Minimum direct gaps of crystals that contain selenium

Calculations with G0W0@PBE in VASP give the minimum direct gaps of the 6 crystals that contain selenium shown in the table. Structural relaxation was carried out separately, with PBE, prior to these calculations. Note on the columns: the mean atomic mass is obtained from the formula, not from the calculations.

```
crystal             minimum direct gap (eV)  mean atomic mass (u)
Tl3AsSe3 (R3m)                          1.4                132.14
PbSe (zinc blende)                      1.7                143.09
CaHgGeSe3 (P-6)                         2.2                 91.70
BaLi2Se2 (I4/mmm)                       3.0                 61.83
Cs2Se (P6_3/mmc)                        3.2                114.93
MgSe (zinc blende)                      4.0                 51.64
```

As a rule, though not without exception, a crystal with a higher mean atomic mass has a smaller minimum direct gap. Compare PbSe and Tl3AsSe3: the mean atomic mass is 143.09 u for PbSe and 132.14 u for Tl3AsSe3, so PbSe has the higher mean atomic mass. Its minimum direct gap, however, is larger: 1.7 eV against 1.4 eV. The minimum direct gap is largest for MgSe and smallest for Tl3AsSe3, at 4.0 eV and 1.4 eV respectively.